## Computed density of states near the Fermi level and defect formation energy of tungsten vacancies

We run PBE calculations in the unnamed code on 9 tungsten vacancies and collect their density of states near the Fermi level and defect formation energy in the table below.

| crystal | crystal structure | defect | DOS within 0.4 eV of the Fermi level (states/eV per atom) | defect formation energy (eV) |
|---|---|---|---|---|
| NbW | Cmmm | W vacancy, cell of 31 atoms | 0.790 | 4.04 |
| TaW2 | Fmmm | W vacancy, −1.2% biaxial strain in the (001) plane, cell of 35 atoms | 0.596 | 4.01 |
| WMoC | I-4m2 | W vacancy, cell of 29 atoms | 0.499 | 3.14 |
| WAs2 | C2/m | W vacancy, cell of 35 atoms | 0.402 | 0.45 |
| IrWO4 | I4_1md | W vacancy, cell of 23 atoms | 0.396 | 2.60 |
| TaWO4 | P-42_1m | W vacancy, cell of 23 atoms | 0.350 | -0.30 |
| TaW3Si8 | I4/mmm | W vacancy (site 1 of 2), cell of 23 atoms | 0.304 | 4.16 |
| W2MoSi6 | Fmmm | W vacancy, cell of 26 atoms | 0.165 | 3.29 |
| W3MoSi8 | C2/m | W vacancy (site 1 of 2), cell of 35 atoms | 0.117 | 2.92 |

If we plot density of states near the Fermi level against defect formation energy for these crystals, we get no clear pattern. If we split the table, the 3 crystals that contain silicon average 0.195 states/eV per atom in density of states near the Fermi level, while the rest average 0.506 states/eV per atom. The W vacancy in NbW has the highest density of states near the Fermi level in the table, 0.790 states/eV per atom, and the W vacancy in W3MoSi8 has the lowest, 0.117 states/eV per atom. The defects are neutral, and their energies are for atoms exchanged with the pure elements.